# Results for point defects in crystals that contain aluminium: distance to the site's neighbours, density of states near the Fermi level and change in volume per atom

For 17 point defects in crystals that contain aluminium, the table gives the distance to the site's neighbours, density of states near the Fermi level and change in volume per atom. These are calculated values, obtained with r2SCAN in VASP 6.6.1.

| crystal | crystal structure | defect | mean distance to neighbours (Å) | DOS within 0.4 eV of the Fermi level (states/eV per atom) | change in volume (%) |
|---|---|---|---|---|---|
| SrAl4 | I4/mmm | Ba-doped, cell of 25 atoms | 3.5165 | 0.25 | 1.25 |
| La3Al11 | Immm | 16.7% Hf | 3.3408 | 0.37 | −3.11 |
| Ti3AlC | Pm-3m | 25% Pb | 3.0039 | 0.76 | 1.66 |
| Al | I4/mmm | In-doped, cell of 36 atoms | 2.9049 | 0.35 | 1.73 |
| ZrAlNi | P-62m | Sc-doped, cell of 27 atoms | 2.8788 | 0.50 | −0.11 |
| TaAl3 | I4/mmm | 11.1% Zr | 2.8444 | 0.18 | 1.13 |
| Al3Ru2 | I4/mmm | In-doped, cell of 45 atoms | 2.8256 | 0.29 | 1.21 |
| Al3Cu2 | P-3m1 | In-doped, cell of 30 atoms | 2.8184 | 0.27 | 4.29 |
| Al7Pt3WMo | P312 | 16.7% Ga | 2.7898 | 0.44 | 0.29 |
| TiTaAl6 | Cmmm | V-doped, cell of 32 atoms | 2.7768 | 0.31 | −0.99 |
| Al3CoCuIr | P4mm | Cd-doped, cell of 24 atoms | 2.7173 | 0.24 | 2.37 |
| Al2Cu | I4/mcm | 25% Nb | 2.6892 | 0.39 | 8.00 |
| NbAlRu2 | Heusler | Ta-doped, cell of 32 atoms | 2.6631 | 0.07 | −0.02 |
| Al3CoNiRu | P3m1 | Si-doped, cell of 36 atoms | 2.6532 | 0.45 | −0.43 |
| Al2PtRu | Heusler | 25% Ga | 2.6122 | 0.34 | 0.82 |
| V2AlO4 | Imma | Mn-doped, cell of 28 atoms | 2.1164 | 0.26 | 0.69 |
| V2AlC | P6_3/mmc | N-doped, cell of 32 atoms | 2.0021 | 0.54 | −0.33 |

Across the table, the change in volume per atom does not follow the distance to the site's neighbours in any obvious way.